Below are the maximum shift of a host atom and gap between filled and empty levels of 8 oxygen vacancies. They were calculated, not measured. The method was r2SCAN, and the program was the unnamed code.

| crystal | crystal structure | defect | max. shift of a host atom (Å) | gap between filled and empty levels (eV) |
|---|---|---|---|---|
| NbVO5 | Cm | O vacancy (next to 1 Nb and 2 V), cell of 27 atoms | 2.6 | 0.39 |
| Na2PbO2 | P2_12_12_1 | O vacancy (next to 5 Na and 1 Pb), cell of 39 atoms | 0.2 | 1.17 |
| Zr3Hf3N4O6 | Cm | O vacancy (site 2 of 6), cell of 31 atoms | 0.1 | 1.18 |
| MgZn7O8 | Pm | O vacancy (site 4 of 8), cell of 31 atoms | 0.3 | 1.58 |
| GeO2 | P4_2/mnm | O vacancy, cell of 47 atoms | 0.2 | 2.27 |
| Si2GeSnO8 | P1 | O vacancy (site 2 of 8), cell of 23 atoms | 0.4 | 4.18 |
| Si6GeSnO16 | C2 | O vacancy (site 3 of 8), cell of 23 atoms | 0.9 | 4.40 |
| Na4SeSO8 | F222 | O vacancy (4-fold site), cell of 27 atoms | 0.3 | 4.49 |

Sorting the crystals by gap between filled and empty levels does not put them in any clear order of maximum shift of a host atom. The maximum shift of a host atom ranges from 0.1 Å for the O vacancy in Zr3Hf3N4O6 to 2.6 Å for the O vacancy in NbVO5.